# Computed minimum direct gap and effective electron mass for crystals of space group C2/m

This table holds minimum direct gap and effective electron mass for 9 crystals of space group C2/m. The calculations used SCAN as implemented in VASP 6.6.1. Before the calculations, the structures were relaxed with PBEsol. The mean atomic mass is not a calculated result. It follows from the formula.

```
crystal	minimum direct gap (eV)	mean atomic mass (u)	electron mass (mₑ)
Si3CO8	3.6	19	0.725
Al2O3	5.7	20	0.387
Si3GeO8	4.6	24	0.454
Sc5InN6	1.9	35	0.361
Ba2GePbF12	3.9	49	1.348
Y5InN6	1.8	54	0.320
CdSnO3	0.9	56	0.169
ScAlBi2O6	2.0	59	0.230
BiS2	1.5	91	0.365
```

Of all crystals here, Al2O3 has the largest minimum direct gap (5.7 eV) and CdSnO3 the smallest minimum direct gap (0.9 eV). In most cases, the crystal with the larger minimum direct gap has the lower mean atomic mass. Si3GeO8 and Si3CO8 break the trend. With 4.6 eV, the minimum direct gap of Si3GeO8 is larger than the 3.6 eV of Si3CO8. The mean atomic mass of Si3GeO8 is higher, though: 24 u against 19 u.